### Results for point defects in crystals that contain indium: defect formation energy and maximum shift of a host atom

This memo covers 11 point defects in crystals that contain indium. For each one the table gives defect formation energy and maximum shift of a host atom, as calculated with PET-OMat-S in UPET.

```
crystal     crystal structure                                                      defect  defect formation energy (eV)  max. shift of a host atom (Å)
AlIn3N4                    Pm                  In vacancy (site 2 of 3), cell of 31 atoms                           6.0                          0.263
AlGa2InAs4               P3m1        As vacancy (next to 3 Ga and 1 In), cell of 31 atoms                           2.6                          0.893
RbInS2                 I4/mcm                                 S vacancy, cell of 31 atoms                           2.4                          0.228
In3AsP2                  Pmm2                         In-on-As antisite, cell of 24 atoms                           2.1                          0.148
GaIn5As5P                P3m1                  As vacancy (site 5 of 5), cell of 35 atoms                           2.0                          0.237
AlIn3P4                 P-43m                         In-on-Al antisite, cell of 32 atoms                           0.8                          0.158
Ga5InN6                  P3m1                   N vacancy (site 2 of 6), cell of 47 atoms                           0.6                          0.223
In2CdO4                spinel                            H interstitial, cell of 29 atoms                           0.5                          0.442
In2Ru                    Fddd                            H interstitial, cell of 25 atoms                           0.4                          0.104
Al2InAs2P                P3m1  P-on-As antisite (next to 3 Al and 1 In), cell of 54 atoms                          -0.1                          0.068
InNi4Sb                 P-6m2  Ni vacancy (next to 2 In, 6 Ni and 3 Sb), cell of 35 atoms                          -0.2                          0.142
```

The maximum shift of a host atom is largest for the As vacancy in AlGa2InAs4, at 0.893 Å, and smallest for the P-on-As antisite in Al2InAs2P, at 0.068 Å. Sorting by maximum shift of a host atom mostly sorts by defect formation energy as well: crystals with a larger maximum shift of a host atom generally show a higher defect formation energy. The trend breaks for the H interstitial in In2CdO4 and the In-on-As antisite in In3AsP2. With 0.442 Å against 0.148 Å, the maximum shift of a host atom of the H interstitial in In2CdO4 is larger, while its defect formation energy of 0.5 eV is lower than the 2.1 eV of the In-on-As antisite in In3AsP2.

For the record, the defects carry no charge, and the energies assume atoms are exchanged with the pure elements.